The table below lists the volume per atom and formation energy of 12 crystals of two elements, calculated with PET-OMAD-S in UPET. Mean atomic masses are listed for reference. They follow from the formulas rather than from the calculations.

```
crystal,structure,mean atomic mass (u),volume per atom (Å³),formation energy (eV/atom)
Hg7Pd,Pmm2,188.8,23.3,-0.053
YGa,Cmcm,79.3,23.1,-0.697
Sc3Hf,P-6m2,78.3,22.9,0.004
SiGe,P-3m1,50.4,21.2,0.017
Zr2Ir,I4/mcm,124.9,19.6,-0.663
HfTi,CsCl type,113.2,18.9,0.130
RuSi,zinc blende,64.6,18.1,0.368
AlCu,NiAs type,45.3,15.1,-0.022
MgRh,CsCl type,63.6,14.6,-0.390
Li2Cu,R3m,25.8,13.8,0.052
Cu2Rh,P-3m1,76.7,12.2,0.041
TiH2,I4/mmm,16.6,7.0,-0.596
```

The volume per atom and the mean atomic mass move largely in step, and a higher mean atomic mass is found mostly among the crystals whose volume per atom is larger. Among the crystals that break the pattern are SiGe and Cu2Rh, where a larger volume per atom for SiGe (21.2 Å³ against 12.2 Å³) goes with a lower mean atomic mass (50.4 u against 76.7 u). YGa and Zr2Ir likewise run against the tendency, since YGa combines the larger volume per atom of the two, 23.1 Å³ versus 19.6 Å³, with a mean atomic mass of 79.3 u that is lower than the 124.9 u found for Zr2Ir. The crystals Hg7Pd and YGa have nearly the same volume per atom, 23.3 Å³ and 23.1 Å³, but their mean atomic mass differs clearly, at 188.8 u and 79.3 u. Of the crystals in the table, Hg7Pd has the largest volume per atom, at 23.3 Å³, and TiH2 has the smallest, at 7.0 Å³.